For 7 magnesium interstitials, the table gives the defect formation energy and maximum shift of a host atom obtained from MACE-MPA-0+D3(BJ) calculations in MACE.

```
crystal	crystal structure	defect	defect formation energy (eV)	max. shift of a host atom (Å)
SrMg2Bi2	P-3m1	Mg interstitial, cell of 31 atoms	0.56	0.2
Mg2AsI	P3m1	Mg interstitial, cell of 37 atoms	1.03	0.3
MgZn3O4	Amm2	Mg interstitial, cell of 33 atoms	-0.04	1.3
MgAl2Se2S2	I4_1md	Mg interstitial, cell of 29 atoms	0.53	1.8
MgZn2O3	P3m1	Mg interstitial, +0.75% biaxial strain in the (0001) plane, cell of 25 atoms	1.10	2.3
Mg4HfN4	P-43m	Mg interstitial, cell of 37 atoms	-1.70	2.4
MgZn2Se3	P3m1	Mg interstitial, cell of 25 atoms	1.27	2.8
```

The defect formation energy ranges from -1.70 eV for the Mg interstitial in Mg4HfN4 to 1.27 eV for the Mg interstitial in MgZn2Se3. In this table, the maximum shift of a host atom and the defect formation energy show no clear relation.

All defects are taken as neutral, with energies referred to atoms exchanged with the pure elements.